Table of formation energy, band gap and mean nearest-neighbour distance for crystals of space group Cm

The table below lists the formation energy, band gap and mean nearest-neighbour distance of 13 crystals of space group Cm, calculated with r2SCAN in the unnamed code. Note on the mean atomic mass: it follows from the composition and is not an output of the calculations.

| crystal | mean atomic mass (u) | formation energy (eV/atom) | band gap (eV) | mean nearest-neighbour distance (Å) |
|---|---|---|---|---|
| ZnCd2Hg2S5 | 85.17 | −0.610 | 0.86 | 2.46 |
| Sc2Ge2Te4Se | 91.62 | −0.833 | 0.74 | 2.74 |
| Pb4Se3S5 | 102.17 | −0.103 | 0.00 | 2.72 |
| Ti2RuWO8 | 42.39 | −2.465 | 0.24 | 1.88 |
| Mg2Cd3Te3Se2 | 92.66 | −0.879 | 1.60 | 2.68 |
| YGa3N4 | 44.26 | −0.765 | 1.72 | 1.98 |
| Ge5C7 | 37.27 | 0.789 | 0.00 | 1.76 |
| AlIn2BiAs2 | 102.57 | −0.294 | 0.00 | 2.58 |
| Ti2TaCo3 | 75.58 | −0.045 | 0.00 | 2.45 |
| TaAg3Pt | 139.93 | 0.011 | 0.00 | 2.73 |
| Al3Ga2InAs6 | 65.40 | −0.512 | 1.25 | 2.46 |
| AlIn6As7 | 88.60 | −0.420 | 0.37 | 2.59 |
| Al5BP6 | 27.63 | −0.604 | 1.58 | 2.21 |

Crystals with a higher formation energy generally have a smaller band gap, although the trend is not without exceptions. The tendency does not hold for Al5BP6 and Ti2RuWO8. The formation energy is −0.604 eV/atom for Al5BP6 and −2.465 eV/atom for Ti2RuWO8, while the band gap is 1.58 eV and 0.24 eV respectively, so the band gap of Al5BP6 is larger.